Density, minimum optical phonon frequency and lattice parameter c of crystals of space group P6/mmm

This table gives 9 crystals of space group P6/mmm and their density, minimum optical phonon frequency and lattice parameter c. All values come from CHGNet 0.3.0 calculations run in the chgnet package.

```
crystal	density (g/cm³)	min. optical phonon at Γ (cm⁻¹)	c (Å)
AlB2	3.16	44	3.2649
ScB2	3.64	280	3.5646
TiB2	4.50	216	3.2182
Ti	4.57	-48	2.8224
YB2	5.03	229	3.8800
MnB2	5.64	100	2.8869
NbB2	6.73	121	3.3977
LuB2	9.73	270	3.7239
HfB2	11.09	232	3.5000
```

Most crystals with a larger lattice parameter c also show a higher minimum optical phonon frequency. YB2 goes against this tendency when set beside ScB2. Its lattice parameter c is larger (3.8800 Å against 3.5646 Å). Its minimum optical phonon frequency is lower (229 cm⁻¹ against 280 cm⁻¹). Among these crystals, the minimum optical phonon frequency is highest for ScB2 and lowest for Ti. The values are 280 cm⁻¹ and -48 cm⁻¹. The table lists imaginary phonon frequencies as negative numbers. A structure with such a frequency is not stable in the form shown.